# Crystals that contain gallium: volume per atom, electronic permittivity, static permittivity and band gap

The table lists the volume per atom, electronic permittivity, static permittivity and band gap of 9 crystals that contain gallium, calculated with r2SCAN in the unnamed code. Whether each of these crystals can be made is not settled by such calculations, and some are known only on paper.

\begin{tabular}{lrrrrr}
\hline
crystal & structure & volume per atom (Å³) & electronic relative permittivity & static relative permittivity & band gap (eV) \\
\hline
GaAlN2 & C2/m & 8.823 & 5.9 & 29 & 2.42 \\
AgGaS2 & R-3m & 20.394 & 7.4 & 12 & 1.24 \\
AlGaInB5N8 & Pm & 8.286 & 5.3 & 12 & 2.92 \\
Ga2InP3 & I-4m2 & 21.994 & 9.6 & 12 & 1.62 \\
Al2GaInAsP3 & Cm & 22.241 & 8.7 & 11 & 1.46 \\
AlGa2P3 & I-4m2 & 20.362 & 8.6 & 11 & 1.90 \\
AlGa4InN6 & Cm & 11.828 & 5.5 & 10 & 2.11 \\
Al5GaP6 & Pmm2 & 20.513 & 7.6 & 10 & 1.90 \\
AlGaCu2S4 & I-4 & 18.471 & 6.7 & 9 & 1.71 \\
\hline
\end{tabular}

- The largest volume per atom belongs to Al2GaInAsP3 (22.241 Å³), the smallest volume per atom to AlGaInB5N8 (8.286 Å³).
- Where the electronic permittivity is higher, the volume per atom is mostly larger as well.
- The tendency fails for GaAlN2 compared with AlGa4InN6: electronic permittivity 5.9 against 5.5, yet volume per atom 8.823 Å³ against 11.828 Å³, so its volume per atom is smaller despite its higher electronic permittivity.
- Averaged over the 3 crystals that contain nitrogen, the volume per atom is 9.646 Å³. Over the others it is 20.663 Å³.